Calculated static permittivity, mean nearest-neighbour distance, density and effective hole mass of crystals of four elements

For 12 crystals of four elements, the static permittivity, mean nearest-neighbour distance, density and effective hole mass were calculated with PBE using VASP. The results are given in the table.

| crystal | structure | static relative permittivity | mean nearest-neighbour distance (Å) | density (g/cm³) | hole mass (mₑ) |
|---|---|---|---|---|---|
| NbInPb2O6 | Amm2 | 30.8 | 2.049 | 7.9 | 0.782 |
| Sr2HfTiO6 | P4mm | 62.7 | 2.102 | 6.2 | 1.401 |
| ScAlGa2N4 | R3m | 52.4 | 2.127 | 5.6 | 0.685 |
| Si2GeSnO8 | Immm | 16.4 | 1.842 | 5.4 | 1.382 |
| Sc2Al3In3N8 | Cmm2 | 11.7 | 2.017 | 4.8 | 0.820 |
| YAlGaN3 | Cm | 13.6 | 1.980 | 4.8 | 1.245 |
| Sc2AlInO6 | R3 | 17.1 | 1.996 | 4.8 | 1.671 |
| ScAgPBr | R3m | 17.2 | 2.619 | 4.5 | 0.750 |
| Sr4H4Br3Cl | I4mm | 10.3 | 2.736 | 4.0 | 0.815 |
| AlBSbP | R3m | 11.6 | 2.163 | 4.0 | 0.240 |
| Sr2P2CCl2 | C2/m | 10.9 | 2.379 | 2.7 | 0.851 |
| Ca6AsPCl6 | P4/mmm | 10.9 | 2.858 | 2.4 | 0.436 |

The static permittivity tends to increase with the density: crystals whose density is higher mostly have a higher static permittivity. One deviation concerns Si2GeSnO8 and ScAgPBr: with 5.4 g/cm³ against 4.5 g/cm³, Si2GeSnO8 has the higher density, yet its static permittivity, 16.4, is lower than the 17.2 of ScAgPBr. The highest static permittivity in the table is found for Sr2HfTiO6, with 62.7. The lowest static permittivity is that of Sr4H4Br3Cl, with 10.3. The mean static permittivity is 10.7 over the 3 entries that contain chlorine and 25.9 over all other entries.